Calculated lattice parameter a and Young's modulus of crystals of space group Fm-3m that contain oxygen

The table below gives calculated values of the lattice parameter a and Young's modulus for 6 crystals of space group Fm-3m that contain oxygen. All calculations used r2SCAN as implemented in VASP 6.6.1.

```json
[
  {"crystal": "Ba2NbAlO6", "a (Å)": 7.9726, "Young's modulus (GPa)": 264.20},
  {"crystal": "Ba2AlOsO6", "a (Å)": 7.9204, "Young's modulus (GPa)": 257.82},
  {"crystal": "BaNb2PbO6", "a (Å)": 8.1582, "Young's modulus (GPa)": 181.58},
  {"crystal": "Ba2YTaO6", "a (Å)": 8.4624, "Young's modulus (GPa)": 220.39},
  {"crystal": "BaCaNb2O6", "a (Å)": 8.1020, "Young's modulus (GPa)": 226.26},
  {"crystal": "Ba2TiMoO6", "a (Å)": 8.0411, "Young's modulus (GPa)": 270.92}
]
```

There is a clear tendency for the Young's modulus to be lower in crystals whose lattice parameter a is larger. Exceptions do occur. Ba2TiMoO6 has a larger lattice parameter a than Ba2AlOsO6 (8.0411 Å against 7.9204 Å), yet its Young's modulus is higher (270.92 GPa against 257.82 GPa). The lattice parameter a ranges from 7.9204 Å for Ba2AlOsO6 to 8.4624 Å for Ba2YTaO6.